## Fermi velocities for a set of crystals that contain oxygen

The table lists Fermi velocities for 8 crystals that contain oxygen, calculated with LDA in FLEUR. The geometries were taken from a previous relaxation with r2SCAN+D3(BJ). Mean atomic mass is given for reference and is fixed by the formula of each crystal.

| crystal | structure | mean atomic mass (u) | mean Fermi velocity (×10⁵ m/s) |
|---|---|---|---|
| HgO | rock salt | 108 | 3.28 |
| TaO2 | CdI2 type | 71 | 3.13 |
| InAuO2 | P4/mmm | 86 | 2.67 |
| CuO2 | R-3m | 32 | 2.25 |
| ScAgO2 | P4/mmm | 46 | 2.20 |
| GaAgO2 | P4/mmm | 52 | 2.02 |
| AlAuO2 | P4/mmm | 64 | 1.95 |
| CoO2 | CdI2 type | 30 | 1.57 |

Where the Fermi velocity is higher, the mean atomic mass is usually higher too. Compared with AlAuO2, CuO2 has a higher Fermi velocity (2.25 ×10⁵ m/s against 1.95 ×10⁵ m/s) but a lower mean atomic mass (32 u against 64 u), contrary to the tendency.